Crystals that contain selenium: effective electron mass and effective hole mass

Below you'll find 12 crystals that contain selenium with their effective electron mass and effective hole mass. These are calculated values. The method was PBE, run in CP2K 2026.2. Before these calculations, the structures were relaxed with r2SCAN. Keep in mind that these calculations say nothing about whether each crystal can actually be made. A few are known only on paper.

| crystal | structure | electron mass (mₑ) | hole mass (mₑ) |
|---|---|---|---|
| Cd4Te2SeS | Pm | 0.068 | 0.183 |
| Zn2Cd4Se3S3 | P3m1 | 0.099 | 0.290 |
| ZnSe | wurtzite | 0.099 | 0.265 |
| Zn2CdSe2S | P1 | 0.107 | 0.283 |
| Zn3Se2S | Cmc2_1 | 0.122 | 0.332 |
| Mg3Zn5Se8 | Pm | 0.134 | 0.388 |
| HfSiSe4 | I4_1/amd | 0.196 | 0.842 |
| AlGaIn6Se8 | Amm2 | 0.434 | 0.414 |
| K6NbSbSe8 | R3 | 0.531 | 1.343 |
| ZrHf2SnSe8 | I-42m | 0.598 | 0.435 |
| K3SbSe4 | R3c | 0.692 | 1.272 |
| K3NaSe2O6 | P-3 | 1.363 | 2.237 |

Crystals with a larger effective electron mass mostly have a larger effective hole mass as well. It is a tendency, not a strict rule. Compare Zn2CdSe2S with Zn2Cd4Se3S3. Zn2CdSe2S has the larger effective electron mass of the two, 0.107 mₑ against 0.099 mₑ. Its effective hole mass is still smaller, 0.283 mₑ against 0.290 mₑ.